Crystals of four elements: band gap and effective electron mass

The values in the table are computed ones: the band gap and effective electron mass of 10 crystals of four elements, from PBEsol+U runs in VASP. Before these calculations, the structures had already been relaxed with r2SCAN.

```
crystal,band gap (eV),electron mass (mₑ)
Zn2Cd4Se3S3 (P3m1),0.706,0.099
Li2ZnSnS4 (Pc),2.296,0.373
Li2MnSnS4 (Pc),1.897,0.827
Mn2Cd4Se3S3 (P3m1),0.524,0.088
Cd4Pb2Se3S3 (P3m1),1.169,0.284
Si2GePbO8 (P3m1),0.899,0.565
Zn2BeSe2S (P3m1),2.052,0.161
Sr2HfTiO6 (Amm2),2.948,1.696
HfTiPb2O6 (Amm2),2.705,0.329
Mg2Cd4Se3S3 (P3m1),1.003,0.129
```

Sorted from the largest band gap to the smallest band gap, the list starts with Sr2HfTiO6 at 2.948 eV and ends with Mn2Cd4Se3S3 at 0.524 eV. Crystals with a larger effective electron mass tend to have a larger band gap as well, though this is not a strict rule.

Compare Si2GePbO8 with Zn2BeSe2S. Although Si2GePbO8 has a larger effective electron mass (0.565 mₑ versus 0.161 mₑ), its band gap is smaller (0.899 eV versus 2.052 eV). Li2MnSnS4 and HfTiPb2O6 do not follow the tendency either. With 0.827 mₑ for Li2MnSnS4 and 0.329 mₑ for HfTiPb2O6, the effective electron mass is larger for Li2MnSnS4, while the band gap is smaller for Li2MnSnS4, at 1.897 eV against 2.705 eV. The mean band gap is 0.851 eV among the 4 crystals that contain cadmium and 2.133 eV among the rest.